For 9 crystals of four elements I calculated the net spin moment per atom and band gap with PBEsol+SOC, using VASP 6.6.1, and the following table sets out the results. Before these calculations, the structures had been relaxed with another method, namely HSE06. The column with the mean atomic mass needs no calculation, since the formula already fixes it.

| crystal | net moment per atom (μB) | mean atomic mass (u) | band gap (eV) |
|---|---|---|---|
| SrMnSO6 (P312) | 0.33 | 30.1 | 0.828 |
| SrMnTeO6 (P312) | 0.33 | 40.7 | 1.175 |
| SrMnWO6 (P312) | 0.33 | 46.9 | 1.544 |
| HfVSn2O8 (Immm) | 0.08 | 49.6 | 0.000 |
| La2InFeO6 (R-3) | 0.50 | 54.4 | 0.347 |
| Al4CoAs4Se (R3m) | 0.28 | 54.6 | 0.000 |
| Ba2LaRuO6 (R-3) | 0.30 | 61.1 | 0.148 |
| InCoAgSe3 (Cm) | 0.48 | 86.4 | 0.000 |
| CoAg2SiTe4 (I-4) | 0.36 | 101.6 | 0.000 |

I can make out no clear relation between net spin moment per atom and mean atomic mass in this table. The net spin moment per atom ranges from 0.08 μB for HfVSn2O8 up to 0.50 μB for La2InFeO6.